### Computed values of mean nearest-neighbour distance and density, crystals of two elements

Listed below are the mean nearest-neighbour distance and density of 7 crystals of two elements, as calculated with PET-OMat-S in UPET. Keep in mind that the mean atomic mass comes from the chemical formula, not from the calculations.

```
crystal           mean nearest-neighbour distance (Å)  density (g/cm³)  mean atomic mass (u)
GdSb (rock salt)                               3.1402              7.5                 139.5
AsTe (rock salt)                               2.9630              6.5                 101.3
Ta2Al3 (P4/m)                                  2.7048              8.9                  88.6
Nb7Co6 (R-3m)                                  2.5662              8.9                  77.2
NbP (NiAs type)                                2.5543              6.4                  61.9
Si3Sn2 (Cm)                                    2.4961              4.1                  64.3
SiO2 (C2/m)                                    1.6957              3.6                  20.0
```

In most cases, the crystal with the higher density also has the larger mean nearest-neighbour distance. Nb7Co6 and AsTe go against this tendency. With a density of 8.9 g/cm³, Nb7Co6 is above AsTe (6.5 g/cm³), while the mean nearest-neighbour distance of Nb7Co6, 2.5662 Å, is smaller than that of AsTe, 2.9630 Å.